Table of minimum direct gap and effective electron mass for a set of crystals that contain indium

The table below lists the minimum direct gap and effective electron mass of 11 crystals that contain indium, as calculated with RPBE in VASP. The geometries were not relaxed in the present calculations. They had been relaxed earlier with PBE. It should be stated that the mean atomic mass follows from the formula alone and is not a calculated quantity.

<table>
<tr><th>crystal</th><th>minimum direct gap (eV)</th><th>mean atomic mass (u)</th><th>electron mass (mₑ)</th></tr>
<tr><td>AlGaInAs3 (Imm2)</td><td>0.404</td><td>73</td><td>0.03</td></tr>
<tr><td>AlIn2As2P (Imm2)</td><td>0.473</td><td>73</td><td>0.05</td></tr>
<tr><td>AlGaIn2S6 (R3)</td><td>0.909</td><td>52</td><td>0.10</td></tr>
<tr><td>YAlIn2N4 (Cm)</td><td>0.912</td><td>50</td><td>0.15</td></tr>
<tr><td>ScAlIn2N4 (Cm)</td><td>1.185</td><td>45</td><td>0.18</td></tr>
<tr><td>AlGaIn2O6 (R3)</td><td>2.078</td><td>42</td><td>0.22</td></tr>
<tr><td>AlInCdO4 (R3m)</td><td>1.177</td><td>45</td><td>0.22</td></tr>
<tr><td>AlInO3 (R3c)</td><td>2.410</td><td>38</td><td>0.28</td></tr>
<tr><td>ScInO3 (R3c)</td><td>2.800</td><td>42</td><td>0.40</td></tr>
<tr><td>Sc2AlInN4 (Cm)</td><td>1.637</td><td>36</td><td>0.53</td></tr>
<tr><td>YSc2In2N5 (R3m)</td><td>1.795</td><td>48</td><td>0.58</td></tr>
</table>

Among all entries, the effective electron mass is largest for YSc2In2N5, with 0.58 mₑ, and smallest for AlGaInAs3, with 0.03 mₑ. Crystals with a larger effective electron mass tend to have a larger minimum direct gap as well, although the relation is not strict. One departure from the trend concerns Sc2AlInN4 and AlGaIn2O6. With an effective electron mass of 0.53 mₑ, Sc2AlInN4 lies above AlGaIn2O6 at 0.22 mₑ, but its minimum direct gap, 1.637 eV, is smaller than that of AlGaIn2O6, 2.078 eV. Taking separately the 4 crystals that contain scandium, one obtains a mean effective electron mass of 0.42 mₑ. The other crystals give a mean of 0.15 mₑ.